Crystals that contain oxygen: band gap, effective electron mass and effective hole mass

This table covers 7 crystals that contain oxygen. For each of them it gives the band gap, effective electron mass and effective hole mass. The values come from AM05 calculations run in VASP 6.6.1. The calculations used structures relaxed earlier with r2SCAN.

| crystal | structure | band gap (eV) | electron mass (mₑ) | hole mass (mₑ) |
|---|---|---|---|---|
| MgCd3O4 | Cmc2_1 | 0.5 | 0.143 | 0.4 |
| Y2O3 | P-3m1 | 4.1 | 0.789 | 0.9 |
| PaYO4 | I4_1/amd | 2.9 | 2.178 | 1.1 |
| ZrSnPb2O6 | P4mm | 2.3 | 0.370 | 1.1 |
| InCu7O4 | C2/m | 0.4 | 0.186 | 1.4 |
| ZnMoO4 | I4_1/a | 1.7 | 1.010 | 3.2 |
| YTaO4 | P2_1/c | 2.7 | 0.638 | 3.5 |

The largest band gap in the table belongs to Y2O3, with 4.1 eV. The smallest belongs to InCu7O4, with 0.4 eV. The table shows a tendency. A larger band gap usually comes with a larger effective electron mass. YTaO4 and ZnMoO4 go against this tendency. YTaO4 has the larger band gap, 2.7 eV against 1.7 eV. Yet its effective electron mass is smaller, 0.638 mₑ against 1.010 mₑ.